For 9 point defects in crystals that contain carbon, I computed the distance to the site's neighbours, density of states near the Fermi level and change in volume per atom with GPAW 26.7.0 at the PBEsol level, and the results are collected in the following table.

| crystal | crystal structure | defect | mean distance to neighbours (Å) | DOS within 0.4 eV of the Fermi level (states/eV per atom) | change in volume (%) |
|---|---|---|---|---|---|
| AlW3C2 | P6_3/mmc | 25% In | 3.010 | 0.61 | 1.413 |
| Nb4SiC3 | P6_3/mmc | 16.7% Sb | 2.813 | 0.43 | 1.328 |
| Si5C | P-6m2 | Ga-doped, cell of 36 atoms | 2.337 | 0.16 | 0.098 |
| TiVRuC | P-3m1 | Se-doped, cell of 32 atoms | 2.300 | 0.72 | 3.663 |
| Ti2Ta3C5 | C2/m | 11.1% Nb | 2.211 | 0.30 | −0.012 |
| WMoC2 | Pmm2 | 12.5% B | 2.209 | 0.27 | 1.075 |
| ZrNbC2 | R-3m | Mn-doped, cell of 28 atoms | 2.189 | 0.32 | −1.232 |
| TaNbC | P3m1 | 25% V | 2.083 | 0.42 | −2.507 |
| TaSiC2 | P3m1 | 25% N, +4.5% biaxial strain in the (0001) plane | 2.015 | 0.43 | −2.093 |

The distance to the site's neighbours ranges from 2.015 Å for TaSiC2 with 25% N to 3.010 Å for AlW3C2 with 25% In. Where one crystal has a larger change in volume per atom than another, its distance to the site's neighbours is in most cases larger too. Compared with Nb4SiC3 with 16.7% Sb, Se-doped TiVRuC has a larger change in volume per atom, 3.663 % against 1.328 %. Its distance to the site's neighbours, however, is smaller: 2.300 Å for Se-doped TiVRuC and 2.813 Å for Nb4SiC3 with 16.7% Sb. Crystals that contain tantalum, of which there are 3, average 2.103 Å in distance to the site's neighbours, while the others average 2.476 Å.